## Point defects in crystals that contain silicon and their change in volume per atom, substitution energy, maximum gap near the Fermi level and distance to the site's neighbours

For each of 19 point defects in crystals that contain silicon, the change in volume per atom, substitution energy, maximum gap near the Fermi level and distance to the site's neighbours were calculated using r2SCAN as implemented in the unnamed plane-wave code, and the results are collected in the following table.

```
crystal	crystal structure	defect	change in volume (%)	substitution energy (eV)	max. gap near the Fermi level (eV)	mean distance to neighbours (Å)
Si3N4	P31c	Te-doped, cell of 28 atoms	5.05	8.55	2.479	2.054
MgSiN2	Pna2_1	Ge-doped, cell of 32 atoms	6.12	7.06	2.054	2.218
Zn4SiSnO8	F-43m	P-doped, cell of 56 atoms	2.63	5.83	0.800	2.186
SiC	zinc blende	Pt-doped, cell of 32 atoms	1.92	5.31	1.203	2.059
SiO2	P4_2/mnm	N-doped, cell of 24 atoms	0.92	4.70	4.530	1.808
MgZnSiGeO6	R3	Cd-doped, cell of 40 atoms	2.52	4.18	4.073	2.235
Mg2SiO4	P-3m1	F-doped, cell of 42 atoms	1.86	3.01	3.096	1.919
MgGa2SiN4	I-42m	Ge-doped, cell of 40 atoms	0.86	2.99	3.118	1.912
TiSiC2	Cm	As-doped, cell of 40 atoms	3.35	2.51	0.481	2.309
Si5Ge4Sn	Imm2	C-doped, cell of 50 atoms	-2.33	2.18	0.278	2.080
ZnAg2SiS4	Pc	Cu-doped, cell of 32 atoms	-0.73	1.67	1.996	2.293
Si7SnC8	F-43m	Al-doped, cell of 32 atoms	0.87	1.40	1.827	2.013
CdCu2SiTe4	I-42m	Bi-doped, cell of 32 atoms	0.45	1.36	0.405	2.695
HfSiC2	Cm	Sc-doped, −1.5% biaxial strain in the (11-20) plane, cell of 32 atoms	-0.16	1.15	1.323	2.149
Si13Sn	R3	B-doped, cell of 28 atoms	-3.06	0.89	0.574	2.122
Si3Ge2SnN8	Pm	Al-doped, cell of 42 atoms	1.25	0.67	2.824	1.893
SiGe	zinc blende	P-doped, cell of 32 atoms	-1.13	0.53	0.784	2.345
ZnCu2SiSe4	Pmn2_1	Cd-doped, cell of 32 atoms	1.51	0.17	0.884	2.641
Th2SiGeO8	I-4m2	Al-doped, cell of 48 atoms	-0.24	-1.06	5.145	1.764
```

The values of maximum gap near the Fermi level span the interval between 0.278 eV, for C-doped Si5Ge4Sn, and 5.145 eV, for Al-doped Th2SiGeO8. As a rule, though not in every case, the distance to the site's neighbours is smaller for crystals whose maximum gap near the Fermi level is larger.

A comparison of Cd-doped MgZnSiGeO6 and Al-doped Si7SnC8 runs against this tendency. Cd-doped MgZnSiGeO6 has the larger maximum gap near the Fermi level of the two (4.073 eV against 1.827 eV), while its distance to the site's neighbours (2.235 Å) is larger than that of Al-doped Si7SnC8 (2.013 Å). The 5 crystals that contain oxygen have a mean maximum gap near the Fermi level of 3.529 eV, compared with 1.445 eV for the remainder. In all cases the defects carry no charge, and the energies assume that atoms are exchanged with the pure elements.